# Surface energy and mean nearest-neighbour distance of films that contain sulfur

Here we give the surface energy and mean nearest-neighbour distance of 11 films that contain sulfur. The values come from PET-OMat-S calculations in UPET.

```
crystal           crystal structure    film  surface energy (J/m²)  mean nearest-neighbour distance (Å)
KNi2S2(101)                  I4/mmm   3.7 Å                    0.2                                2.330
HgS(110)                zinc blende   6.3 Å                    0.2                                2.531
CdS(110)                zinc blende   4.1 Å                    0.3                                2.483
AgGaS2(110)                   I-42d   6.0 Å                    0.3                                2.304
MgCd2SeS2(11-20)               P3m1   8.4 Å                    0.4                                2.487
MgZn2SeS2(100)                I-4m2   8.0 Å                    0.4                                2.356
TiFeS2(10-10)                 P-3m1   5.8 Å                    0.5                                2.374
ReMoTe2S2(110)                 Imm2  15.0 Å                    0.5                                2.487
ScCu2PS2(100)                I4/mmm   3.7 Å                    0.6                                2.287
Mg3Te2S(11-20)                P-3m1   6.0 Å                    0.6                                2.734
FeTeS(100)                   Pmn2_1   5.4 Å                    0.8                                2.233
```

The mean nearest-neighbour distance ranges from 2.233 Å for FeTeS(100) to 2.734 Å for Mg3Te2S(11-20). No clear pattern connects the surface energy with the mean nearest-neighbour distance in this table.